# Crystals that contain arsenic: minimum optical phonon frequency and density

The table lists the minimum optical phonon frequency and density of 6 crystals that contain arsenic, calculated with PBE in Quantum ESPRESSO 7.5.

```
crystal   structure  min. optical phonon at Γ (cm⁻¹)  density (g/cm³)
In3SbAsP       P3m1                             31.7             5.16
InBSbAs        Pmm2                             38.2             5.68
GaInAsP        P3m1                             53.3             4.81
Ga4As3P       P-43m                             76.9             4.83
Na3As         Fm-3m                             86.2             2.59
Al2AsP         P3m1                             87.6             2.99
```

There is a general tendency for the minimum optical phonon frequency to be lower where the density is higher. The tendency does not hold for InBSbAs and In3SbAsP. The density of InBSbAs, 5.68 g/cm³, is higher than that of In3SbAsP, 5.16 g/cm³, but its minimum optical phonon frequency, 38.2 cm⁻¹, is higher than the 31.7 cm⁻¹ of In3SbAsP. The density hardly differs between GaInAsP and Ga4As3P, 4.81 g/cm³ against 4.83 g/cm³, whereas the minimum optical phonon frequency differs clearly, 53.3 cm⁻¹ against 76.9 cm⁻¹.